### Results for crystals that contain gallium: band gap, mean nearest-neighbour distance and density

Below are 8 crystals that contain gallium with their band gap, mean nearest-neighbour distance and density. All values were calculated with PBEsol in the unnamed plane-wave code.

| crystal | structure | band gap (eV) | mean nearest-neighbour distance (Å) | density (g/cm³) |
|---|---|---|---|---|
| AlGaAu | R-3m | 0.00 | 2.603 | 8.9 |
| Li3Al2GaO6 | C2/m | 5.18 | 1.966 | 4.0 |
| Ga2SbAsP2 | Imm2 | 0.00 | 2.443 | 4.9 |
| Sc2AlGa | P4/mmm | 0.00 | 2.882 | 4.2 |
| LaMgGa | P-62m | 0.00 | 2.989 | 5.2 |
| Ti6Ga2B | P-62m | 0.00 | 2.509 | 5.4 |
| TiGa | CsCl type | 0.00 | 2.710 | 6.4 |
| AlGa3SbAsP2 | Pm | 0.39 | 2.404 | 4.5 |

The mean nearest-neighbour distance ranges from 1.966 Å for Li3Al2GaO6 up to 2.989 Å for LaMgGa. The table suggests that the mean nearest-neighbour distance tends to be smaller in crystals whose band gap is larger, at least as a rule.

Measured band gaps are usually larger than those calculated with PBEsol.